Take 7 crystals of four elements. Their minimum direct gaps were worked out with PBEsol in ABINIT 10.8.3, and that is what the table shows. The geometries used here come from an earlier relaxation with PBE. We didn't calculate the mean atomic mass. You can read it off the chemical formula.

```
crystal	mean atomic mass (u)	minimum direct gap (eV)
CsLiTa2O6 (Fm-3m)	59.8	2.1
YScSi2O7 (C2)	27.5	4.8
SrLi2Ta2O7 (I4/mmm)	47.9	2.5
TaNbCu2O6 (R3)	49.7	0.6
In6PtGe2O9 (Fm-3m)	65.2	1.5
ZnCd2SeS2 (P3m1)	72.2	0.5
SrSn2PbO6 (I-42m)	62.8	1.6
```

Of all the crystals here, the minimum direct gap is largest for YScSi2O7 (4.8 eV) and smallest for ZnCd2SeS2 (0.5 eV). On the whole, the larger the minimum direct gap, the lower the mean atomic mass, as a rule rather than without fail. The tendency does not hold for every pair. SrSn2PbO6 has the larger minimum direct gap (1.6 eV against 0.6 eV for TaNbCu2O6), yet its mean atomic mass of 62.8 u is higher than that of TaNbCu2O6, at 49.7 u.